The table that follows reports the work function and density of states near the Fermi level of 13 films with (110) faces, each calculated with PBEsol in CP2K. All structures had previously been relaxed with r2SCAN, a different method from the one used for the properties.

<table>
<tr><th>crystal</th><th>crystal structure</th><th>film</th><th>work function (eV)</th><th>DOS within 0.2 eV of the Fermi level (states/eV per atom)</th></tr>
<tr><td>HfTiN2(110)</td><td>P4/mmm</td><td>6.6 Å</td><td>2.5</td><td>0.42</td></tr>
<tr><td>LiPd2Ge(110)</td><td>Heusler</td><td>4.2 Å</td><td>4.1</td><td>0.43</td></tr>
<tr><td>YPt2Ge2(110)</td><td>P4/nmm</td><td>4.2 Å</td><td>4.1</td><td>0.45</td></tr>
<tr><td>Ta2CN(110)</td><td>Cmc2_1</td><td>12.4 Å</td><td>3.1</td><td>0.47</td></tr>
<tr><td>Al5Ni2PtRu2(110)</td><td>P4/mmm</td><td>8.5 Å</td><td>4.9</td><td>0.51</td></tr>
<tr><td>HfRu(110)</td><td>CsCl type</td><td>13.6 Å</td><td>4.4</td><td>0.54</td></tr>
<tr><td>Hf2Ni3Si4(110)</td><td>Cmce</td><td>4.8 Å</td><td>4.6</td><td>0.54</td></tr>
<tr><td>Al2NiRh(110)</td><td>P4/mmm</td><td>4.1 Å</td><td>5.0</td><td>0.55</td></tr>
<tr><td>Al3NiPtRh(110)</td><td>P4mm</td><td>4.1 Å</td><td>5.1</td><td>0.66</td></tr>
<tr><td>TiAlCu2(110)</td><td>Heusler</td><td>6.3 Å</td><td>4.6</td><td>0.84</td></tr>
<tr><td>W3Mo4(110)</td><td>C2/m</td><td>4.3 Å</td><td>4.4</td><td>1.13</td></tr>
<tr><td>VRu(110)</td><td>CsCl type</td><td>4.2 Å</td><td>4.9</td><td>1.14</td></tr>
<tr><td>NiRu(110)</td><td>P4/mmm</td><td>9.0 Å</td><td>5.0</td><td>1.54</td></tr>
</table>

- Among these crystals, NiRu(110) has the highest density of states near the Fermi level at 1.54 states/eV per atom, while HfTiN2(110) has the lowest at 0.42 states/eV per atom.
- There is a broad tendency for the density of states near the Fermi level to be higher in crystals whose work function is larger.
- The trend does not hold for Al5Ni2PtRu2(110) and W3Mo4(110). Although the work function of Al5Ni2PtRu2(110), 4.9 eV, is larger than that of W3Mo4(110), 4.4 eV, its density of states near the Fermi level is lower, at 0.51 states/eV per atom against 1.13 states/eV per atom.
- The mean density of states near the Fermi level is 0.93 states/eV per atom among the 4 crystals that contain ruthenium and 0.61 states/eV per atom among the rest.